Values of band gap, volume per atom and formation energy for 9 crystals of space group P3 are given below. They were calculated with VASP at the PBEsol level.

\begin{tabular}{lrrr}
\hline
crystal & band gap (eV) & volume per atom (Å³) & formation energy (eV/atom) \\
\hline
HfSi2GeO8 & 4.6 & 18.7 & -2.6673 \\
ZrSi2GeO8 & 4.6 & 18.8 & -2.6396 \\
TiSi2GeO8 & 4.3 & 17.9 & -2.6010 \\
Ti2GeSnO8 & 3.6 & 23.0 & -2.2660 \\
SiSn3O8 & 2.3 & 21.4 & -1.6975 \\
KNaTeO3 & 3.4 & 17.3 & -1.5195 \\
Hf3Ta3C2N & 0.0 & 14.4 & -0.8154 \\
Na2PO8F & 0.0 & 18.1 & -0.7616 \\
Si6GeSn3C2 & 0.5 & 19.1 & 0.1887 \\
\hline
\end{tabular}

The highest formation energy is found for Si6GeSn3C2, with 0.1887 eV/atom. The lowest is found for HfSi2GeO8, with -2.6673 eV/atom. A higher formation energy tends to go with a smaller band gap. This is a tendency, not a strict rule.

Si6GeSn3C2 and Hf3Ta3C2N go against this tendency. Si6GeSn3C2 has the higher formation energy of the two (0.1887 eV/atom against -0.8154 eV/atom). Yet its band gap is larger: 0.5 eV against 0.0 eV. Down the group, with only one element changed, the formation energy falls steadily: TiSi2GeO8 -2.6010 eV/atom, ZrSi2GeO8 -2.6396 eV/atom, HfSi2GeO8 -2.6673 eV/atom. The band gaps here come from PBEsol. They are usually smaller than measured values. These calculations do not tell us whether each crystal can be made. Some of them exist only on paper.